## Computed values for crystals of the WC type: lattice parameter c, density of states near the Fermi level and Poisson's ratio

Listed here are 12 crystals of the WC type with their lattice parameter c, density of states near the Fermi level and Poisson's ratio, all calculated with r2SCAN using VASP.

```
crystal  c (Å)  DOS within 0.2 eV of the Fermi level (states/eV per atom)  Poisson's ratio
TaN      2.889                                                      0.029             0.21
AuPt     4.853                                                      0.461             0.39
VN       2.641                                                      0.122             0.19
NbN      2.898                                                      0.084             0.22
VSe      3.250                                                      0.865             0.22
TiSe     3.384                                                      0.198             0.22
MoC      2.821                                                      0.197             0.22
MoN      2.844                                                      0.536             0.29
NbP      3.324                                                      0.218             0.24
CdAg     4.716                                                      0.297             0.37
CdAu     4.528                                                      0.292             0.40
MoP      3.179                                                      0.371             0.24
```

Crystals with a higher Poisson's ratio tend to have a larger lattice parameter c as well. The tendency does not hold for MoN and TiSe. Here the crystal with the higher Poisson's ratio, MoN (0.29 against 0.22), has the smaller lattice parameter c (2.844 Å against 3.384 Å).